# Crystals of two elements: maximum zone-centre phonon frequency without LO shift and density

Calculations with SevenNet-l3i5 in SevenNet supply the maximum zone-centre phonon frequency without LO shift and density of the 8 crystals of two elements shown below.

\begin{tabular}{lrrr}
\hline
crystal & structure & max. phonon at Γ, no LO shift (cm⁻¹) & density (g/cm³) \\
\hline
SrLi & CsCl type & 210.11 & 2.05 \\
PbS & rock salt & 35.57 & 7.32 \\
Cr3Pt & P6\_3/mmc & 302.57 & 11.35 \\
TiO2 & I4\_1/amd & 559.40 & 3.77 \\
ZrHf & R-3m & 89.31 & 9.75 \\
Si7Ge5 & P3m1 & 440.77 & 3.57 \\
Mg2Co & P6\_222 & 265.99 & 3.49 \\
Fe3Si & Cu3Au type & 330.23 & 7.29 \\
\hline
\end{tabular}

The values of the maximum zone-centre phonon frequency without LO shift and those of the density vary independently of one another, as far as this table shows. The highest maximum zone-centre phonon frequency without LO shift in the table belongs to TiO2 (559.40 cm⁻¹). The lowest is that of PbS (35.57 cm⁻¹).